Crystals that contain phosphorus: electronic permittivity, minimum optical phonon frequency, static permittivity and maximum zone-centre phonon frequency without LO shift

Below are PBEsol results for 8 crystals that contain phosphorus. The calculations were run in Quantum ESPRESSO and give the electronic permittivity, minimum optical phonon frequency, static permittivity and maximum zone-centre phonon frequency without LO shift of each crystal.

| crystal | structure | electronic relative permittivity | min. optical phonon at Γ (cm⁻¹) | static relative permittivity | max. phonon at Γ, no LO shift (cm⁻¹) |
|---|---|---|---|---|---|
| CsSbP2O8 | P-3 | 2.853 | 52 | 7.39 | 1240.3 |
| ScPO4 | I4_1/amd | 3.835 | 116 | 11.51 | 1063.1 |
| Zn2InPN4 | I-4 | 5.987 | 149 | 11.37 | 850.8 |
| Al6P5N | P31m | 8.447 | 109 | 11.32 | 607.6 |
| Al3AsP2 | P3m1 | 8.735 | 75 | 10.87 | 434.5 |
| AlGa2P3 | P3m1 | 9.892 | 73 | 11.97 | 440.5 |
| LiZnP | half-Heusler | 9.995 | 238 | 15.05 | 378.5 |
| AlGa3P4 | P-43m | 10.025 | 96 | 12.09 | 431.8 |

- In this table, static permittivity and electronic permittivity mostly rise together. A few crystals may depart from this.
- Compare ScPO4 with Al3AsP2. The static permittivity is 11.51 for ScPO4 and 10.87 for Al3AsP2. The electronic permittivity, however, is 3.835 for ScPO4 and 8.735 for Al3AsP2, so that of ScPO4 is lower.
- In static permittivity, ScPO4 and Al6P5N are almost the same, with 11.51 and 11.32. In electronic permittivity, they differ markedly, with 3.835 and 8.447.
- The static permittivity of LiZnP is the highest in this set, at 15.05. At the other end, CsSbP2O8 has a static permittivity of 7.39.